Calculated values, PBE+D3(BJ) in GPAW 26.7.0 with local orbitals: ionisation energy, electron affinity and band gap for 13 sheets that contain tellurium, one row per crystal.

| crystal | form | ionisation energy (eV) | electron affinity (eV) | band gap (eV) |
|---|---|---|---|---|
| Sb2Te3 | 2 layers | 4.405 | 3.82 | 0.58 |
| As2Te3 | single layer | 4.528 | 3.81 | 0.71 |
| Sb2Te2S | 2 layers | 4.675 | 4.29 | 0.36 |
| BiSbTe3 | parallel, Te over Te | 4.728 | 4.03 | 0.70 |
| InTe | turned 180°, Te over In | 4.813 | 3.81 | 1.01 |
| Sb4Te3S3 | 2 layers | 4.817 | 4.44 | 0.38 |
| BiSb3Te6 | single layer | 4.834 | 3.95 | 0.88 |
| BiSb3Te4Se2 | single layer | 4.838 | 4.06 | 0.78 |
| BiSbTe2Se | single layer | 4.932 | 4.07 | 0.86 |
| Bi4Sb2Te9 | single layer | 4.946 | 4.02 | 0.92 |
| GaTe | single layer | 5.029 | 3.48 | 1.55 |
| Bi2TeSe2 | turned 180°, Se over Se | 5.438 | 4.49 | 0.95 |
| Bi4TeSe5 | single layer | 5.679 | 4.68 | 1.00 |

The ionisation energy and the band gap tend to rise together in this table, although a few rows break the pattern. One exception is BiSbTe2Se: its ionisation energy is higher than that of InTe (4.932 eV against 4.813 eV), yet its band gap is smaller (0.86 eV against 1.01 eV). Sb4Te3S3 and As2Te3 also go against the trend. Sb4Te3S3 has the higher ionisation energy of the two (4.817 eV against 4.528 eV), but its band gap is smaller than that of As2Te3 (0.38 eV against 0.71 eV). I split the table: the 4 crystals that contain selenium average 5.222 eV in ionisation energy, the remaining ones 4.753 eV.